Table: formation energy, net spin moment per atom and volume per atom for crystals of space group R-3m

This table lists the formation energy, net spin moment per atom and volume per atom of 10 crystals of space group R-3m. All values were calculated with PBE+U in VASP 6.6.1.

| crystal | formation energy (eV/atom) | net moment per atom (μB) | volume per atom (Å³) |
|---|---|---|---|
| Eu4YGa15 | -0.37 | 0.000 | 21.47 |
| Na5VF8 | -3.06 | 0.000 | 14.97 |
| K4MnZn3F12 | -2.86 | 0.250 | 15.43 |
| K4CdNi3F12 | -2.66 | 0.300 | 15.55 |
| Mn3Co2SbO8 | -1.81 | 0.571 | 12.06 |
| Cs2Mn3AgF12 | -2.75 | 0.667 | 17.46 |
| Gd2Au2Ir15 | -0.07 | 0.731 | 16.81 |
| Li3Cr4O8 | -2.32 | 0.733 | 9.84 |
| Gd2Al3Fe14 | -0.10 | 0.738 | 13.87 |
| Eu2Fe17C3 | 0.05 | 0.958 | 12.47 |

Li3Cr4O8 and Gd2Al3Fe14 have nearly equal net spin moment per atom, 0.733 μB and 0.738 μB. Yet for Li3Cr4O8 the formation energy is -2.32 eV/atom, and for Gd2Al3Fe14 it is -0.10 eV/atom. Now compare net spin moment per atom and formation energy. Crystals with a larger net spin moment per atom mostly have a higher formation energy as well. This is a tendency, not a strict rule. Here is a case that breaks the rule. Cs2Mn3AgF12 has a net spin moment per atom of 0.667 μB, Eu4YGa15 one of 0.000 μB. So the net spin moment per atom is larger for Cs2Mn3AgF12. Its formation energy is -2.75 eV/atom, though, and that is lower than -0.37 eV/atom for Eu4YGa15. Look at the 4 crystals that contain fluorine. On average their net spin moment per atom is 0.304 μB. For all the others it is 0.622 μB.